**Table of elastic constant C12, mean nearest-neighbour distance, longitudinal speed of sound and elastic constant C33 for crystals that contain bismuth**

This section records the elastic constant C12, mean nearest-neighbour distance, longitudinal speed of sound and elastic constant C33 calculated for 7 crystals that contain bismuth. All values came from PET-MAD-S 1.6 calculations carried out in UPET.

```
crystal      structure  C12 (GPa)  mean nearest-neighbour distance (Å)  longitudinal speed of sound (km/s)  C33 (GPa)
K2TaBiO6        P4/mmm         46                               2.1818                               6.481        333
Ti4AlBiC2        P-6m2         86                               2.3407                               6.028        226
Al4Bi2SbP        I-42m         39                               2.5364                               4.334         82
AlGa3Bi2As2       P3m1         36                               2.5389                               3.896        114
HgGeBi2           P3m1         41                               2.7940                               2.485         56
HgSnBi2            R3m         38                               2.8950                               2.478         50
PtBi2           I4/mmm         52                               2.9658                               1.942         50
```

The largest mean nearest-neighbour distance in the table was that of PtBi2 (2.9658 Å), and the smallest was that of K2TaBiO6 (2.1818 Å). Without exception, ranking the crystals by longitudinal speed of sound gave the opposite sequence to ranking them by mean nearest-neighbour distance.